**Crystals of space group R3m that contain arsenic: density, mean nearest-neighbour distance and formation energy**

The table lists 11 crystals of space group R3m that contain arsenic with their density, mean nearest-neighbour distance and formation energy, calculated with PBEsol in the unnamed code. The column of mean atomic mass was obtained from the formula alone.

| crystal | mean atomic mass (u) | density (g/cm³) | mean nearest-neighbour distance (Å) | formation energy (eV/atom) |
|---|---|---|---|---|
| Ga2In3As2P3 | 73 | 5.0 | 2.4884 | -0.2296 |
| Al5As2P2N | 36 | 3.1 | 2.2473 | -0.4612 |
| AlInAsN | 58 | 5.1 | 2.0971 | -0.2573 |
| Ga5As2P2N | 57 | 4.9 | 2.2569 | -0.2228 |
| In2B2SbAsN2 | 59 | 6.2 | 1.8591 | -0.0002 |
| B5As2P2N | 28 | 4.1 | 1.8696 | -0.1051 |
| MgSnAs2 | 73 | 4.4 | 2.5802 | -0.2150 |
| Ga3B2As5 | 61 | 5.3 | 2.2319 | -0.0126 |
| Al3Ga2SbAs4 | 64 | 4.5 | 2.4702 | -0.3197 |
| In2AsN | 80 | 6.2 | 2.2891 | 0.1363 |
| Ga4In4BiSb3As4 | 101 | 5.8 | 2.5525 | -0.1286 |

The mean nearest-neighbour distance ranges from 1.8591 Å for In2B2SbAsN2 to 2.5802 Å for MgSnAs2. The mean nearest-neighbour distance and the mean atomic mass tend to increase together.

An exception is Al5As2P2N: its mean nearest-neighbour distance is larger than that of In2B2SbAsN2 (2.2473 Å against 1.8591 Å), yet its mean atomic mass is lower (36 u against 59 u). An exception is also observed between Ga5As2P2N and Ga3B2As5. With mean nearest-neighbour distance values of 2.2569 Å and 2.2319 Å, the larger mean nearest-neighbour distance belongs to Ga5As2P2N. However, the mean atomic mass of Ga5As2P2N (57 u) is lower than that of Ga3B2As5 (61 u). Similar mean nearest-neighbour distance, different mean atomic mass: In2B2SbAsN2 has 1.8591 Å and 59 u, B5As2P2N has 1.8696 Å and 28 u. The mean nearest-neighbour distance rises step by step along B5As2P2N 1.8696 Å, Al5As2P2N 2.2473 Å, Ga5As2P2N 2.2569 Å, where only one element changes, down its group.

It is not shown by these calculations that all of the crystals can be made. Some exist only on paper.